### Density and longitudinal speed of sound for crystals that contain tellurium

For 8 crystals that contain tellurium, density and longitudinal speed of sound were calculated with PBEsol, using the unnamed plane-wave code.

| crystal | structure | density (g/cm³) | longitudinal speed of sound (km/s) |
|---|---|---|---|
| Ga2Tl2Te3Se | Fmm2 | 7.3 | 2.61 |
| TaCu3Te4 | P-43m | 7.3 | 3.06 |
| Li2YSbTe2Se2 | P2/m | 5.3 | 3.62 |
| Cd2TeSe | R-3m | 7.3 | 3.64 |
| ThSbTe | P4/nmm | 9.2 | 3.68 |
| Ga2CuAgTe3Se | Pc | 5.9 | 3.68 |
| AlAgTeSe | I2_12_12_1 | 5.3 | 3.82 |
| RuTeSe | Pmn2_1 | 8.4 | 5.31 |

The density does not follow the longitudinal speed of sound in any clear way here. Cd2TeSe and ThSbTe match in longitudinal speed of sound (3.64 km/s against 3.68 km/s) but not in density (7.3 g/cm³ against 9.2 g/cm³).